# Numerical experiment: surface energy, density of states near the Fermi level and work function of films with (010) faces

For each of 12 films with (010) faces, the surface energy, density of states near the Fermi level and work function were calculated with PBEsol in VASP and entered in the table below.

| crystal | crystal structure | film | surface energy (J/m²) | DOS within 0.2 eV of the Fermi level (states/eV per atom) | work function (eV) |
|---|---|---|---|---|---|
| W3Mo(010) | Immm | 6.7 Å | 3.53 | 0.80 | 4.9 |
| TiSiGe(010) | C2/c | 12.5 Å | 1.70 | 0.51 | 4.6 |
| CoCuSiGe(010) | Pmc2_1 | 17.2 Å | 1.72 | 0.47 | 4.1 |
| CuAg2Sb(010) | Pmn2_1 | 10.3 Å | 0.53 | 0.29 | 4.5 |
| Ti2CoPtSi2(010) | P2_1/m | 5.6 Å | 2.70 | 0.97 | 4.6 |
| Nb6AsP5(010) | Imm2 | 10.1 Å | 3.07 | 0.53 | 4.6 |
| Cu2Pt(010) | P2_1/m | 5.4 Å | 2.08 | 0.50 | 4.9 |
| RuGeO4(010) | Cmmm | 9.5 Å | 1.51 | 0.59 | 6.2 |
| VW2CN2(010) | Amm2 | 7.1 Å | 3.06 | 0.53 | 4.6 |
| Mo2Si3Ge(010) | Amm2 | 9.1 Å | 2.28 | 0.47 | 4.3 |
| HfTaCrN3(010) | Imm2 | 4.4 Å | 1.23 | 0.33 | 3.3 |
| FeCo(010) | P2_1/m | 11.8 Å | 2.67 | 0.98 | 4.9 |

Sorting the table by density of states near the Fermi level shows the surface energy increasing for the most part. The tendency fails for RuGeO4(010) relative to Mo2Si3Ge(010): the density of states near the Fermi level is higher for RuGeO4(010) (0.59 states/eV per atom, as against 0.47 states/eV per atom), whereas the surface energy is lower (1.51 J/m², as against 2.28 J/m²). The surface energy ranges from 0.53 J/m² for CuAg2Sb(010) to 3.53 J/m² for W3Mo(010).